**Computed densities of states near the Fermi level of selected crystals that contain cobalt**

Listed below are the calculated densities of states near the Fermi level of 12 crystals that contain cobalt. The calculations were done with PBE in GPAW. All structures were taken from an earlier relaxation with PBEsol. Unlike the other columns, the mean atomic mass does not come from the calculations but simply from the formula.

\begin{tabular}{lrr}
\hline
crystal & DOS within 0.2 eV of the Fermi level (states/eV per atom) & mean atomic mass (u) \\
\hline
SrCo2P2 (I4/mmm) & 0.707 & 53 \\
FeCoB (Ima2) & 0.711 & 42 \\
TiAlCo2 (P4/mmm) & 0.568 & 48 \\
CoNi3B4 (Pm) & 0.529 & 35 \\
CoNi2IrSi4 (Pm) & 0.345 & 60 \\
TiCoGe (P-62m) & 0.805 & 60 \\
Zr2CoCu (Pm) & 0.888 & 76 \\
Fe2Co3Ni3 (P4mm) & 0.780 & 58 \\
FeCoNi (Pmm2) & 0.765 & 58 \\
Zn2CoAu (P4/mmm) & 0.432 & 97 \\
AlCo (P2\_13) & 0.767 & 43 \\
CoSn2 (I4/mcm) & 0.491 & 99 \\
\hline
\end{tabular}

For these crystals, the density of states near the Fermi level and the mean atomic mass appear to vary independently of each other. Among the crystals in the table, Zr2CoCu has the highest density of states near the Fermi level (0.888 states/eV per atom) and CoNi2IrSi4 has the lowest density of states near the Fermi level (0.345 states/eV per atom).